## Computed density, volume per atom and formation energy for a set of crystals that contain silicon

Using CP2K 2026.2 at the PBE level, we calculated the density, volume per atom and formation energy of 12 crystals that contain silicon. The results are tabulated below.

| crystal | structure | density (g/cm³) | volume per atom (Å³) | formation energy (eV/atom) |
|---|---|---|---|---|
| Ni2Si | antifluorite | 6.4 | 12.6 | -0.3732 |
| Hf5SiN8 | I-4 | 9.4 | 13.0 | -1.4491 |
| HfVCo2Si2 | Pmc2_1 | 8.4 | 13.3 | -0.6758 |
| AlMoSi | P3_212 | 5.8 | 14.4 | -0.3929 |
| Hf2Ti3Nb3Si8 | Pmm2 | 6.5 | 16.0 | -0.4338 |
| HfNiSi2Ge2 | C2 | 7.6 | 16.0 | -0.0580 |
| ZrSiS | P4/nmm | 4.9 | 17.1 | -1.2740 |
| Si5Ge | Imm2 | 2.8 | 20.9 | 0.0154 |
| Si2Ge3Sn2C | Pmm2 | 4.9 | 22.2 | 0.3120 |
| Si3Sb4 | I-43d | 4.9 | 27.7 | 0.3524 |
| CaSc2Si2 | P4mm | 2.1 | 29.8 | -0.2673 |
| SiGe4Pb3 | P-43m | 6.5 | 30.1 | 0.2322 |

Sorting the table by formation energy shows the volume per atom generally increasing as well, with some exceptions. Compare Ni2Si with ZrSiS: the former has the higher formation energy, at -0.3732 eV/atom against -1.2740 eV/atom, but its volume per atom of 12.6 Å³ is smaller than the 17.1 Å³ of ZrSiS. The formation energy ranges from -1.4491 eV/atom for Hf5SiN8 to 0.3524 eV/atom for Si3Sb4. For the 4 entries that contain germanium, the mean formation energy comes to 0.1254 eV/atom. For all other entries it is -0.5642 eV/atom.

The densities here are likely to be slightly too low, since PBE usually gives volumes a little larger than measured.